## Substitution energy, density of states near the Fermi level and change in volume per atom of nickel-doped crystals

For each of 7 nickel-doped crystals, the following table gives the substitution energy, density of states near the Fermi level and change in volume per atom as calculated with PBE in VASP 6.6.1.

```
crystal  crystal structure                      defect  substitution energy (eV)  DOS within 0.4 eV of the Fermi level (states/eV per atom)  change in volume (%)
ZnBe4Pd              F-43m  Ni-doped, cell of 24 atoms                      -0.6                                                       0.18                -1.523
Be2Cu          cubic Laves  Ni-doped, cell of 24 atoms                      -0.7                                                       0.18                -0.877
PdPtSi2             Pmn2_1  Ni-doped, cell of 32 atoms                       0.2                                                       0.29                -1.069
ZnAl3           Cu3Au type  Ni-doped, cell of 32 atoms                      -0.8                                                       0.39                -2.049
Al3Rh               P4/mmm  Ni-doped, cell of 32 atoms                       0.7                                                       0.41                -0.816
MgAl2                 Cmcm  Ni-doped, cell of 36 atoms                      -0.7                                                       0.42                -0.207
LiPt2Sn           P6_3/mmc  Ni-doped, cell of 32 atoms                       1.5                                                       0.51                -0.716
```

Averaged over the 3 entries that contain aluminium, the density of states near the Fermi level is 0.41 states/eV per atom, whereas the remaining crystals average 0.29 states/eV per atom. There is a general tendency for the density of states near the Fermi level to be higher where the change in volume per atom is larger. Compared with Ni-doped ZnAl3, Ni-doped Be2Cu has a larger change in volume per atom (-0.877 % vs. -2.049 %) and still a lower density of states near the Fermi level (0.18 states/eV per atom vs. 0.39 states/eV per atom), contrary to the trend. All defects are treated as neutral. Their energies are given for atoms exchanged with the pure elements.